We calculated the minimum optical phonon frequency, lattice parameter a and maximum zone-centre phonon frequency without LO shift of 13 crystals with the antifluorite structure with PBEsol as implemented in GPAW 26.7.0, and the values are collected in the table.

```
crystal  min. optical phonon at Γ (cm⁻¹)   a (Å)  max. phonon at Γ, no LO shift (cm⁻¹)
Al2Ni                              278.6  5.6381                                   318
Na2Te                              137.5  7.2436                                   157
Zn2C                               209.9  5.1291                                   272
Pt2P                               124.8  5.7032                                   248
Al2Pt                              238.6  5.9047                                   298
Al2Pd                              242.9  5.8943                                   284
Ti2Ni                              230.2  5.7684                                   262
Rb2S                                82.6  7.6655                                   147
Zn2Si                              137.7  5.8174                                   253
Zn2Sn                              110.5  6.3102                                   148
Ta2Co                              158.3  5.8783                                   230
In2Sn                               92.2  7.0845                                   107
Hf2Co                              159.7  6.1095                                   211
```

The largest lattice parameter a in the set belonged to Rb2S, at 7.6655 Å, while Zn2C had the smallest lattice parameter a, at 5.1291 Å. In most cases, a larger lattice parameter a was accompanied by a lower maximum zone-centre phonon frequency without LO shift. An exception was Al2Pt, whose lattice parameter a of 5.9047 Å exceeded the 5.7032 Å of Pt2P, while its maximum zone-centre phonon frequency without LO shift of 298 cm⁻¹ was higher than the 248 cm⁻¹ of Pt2P.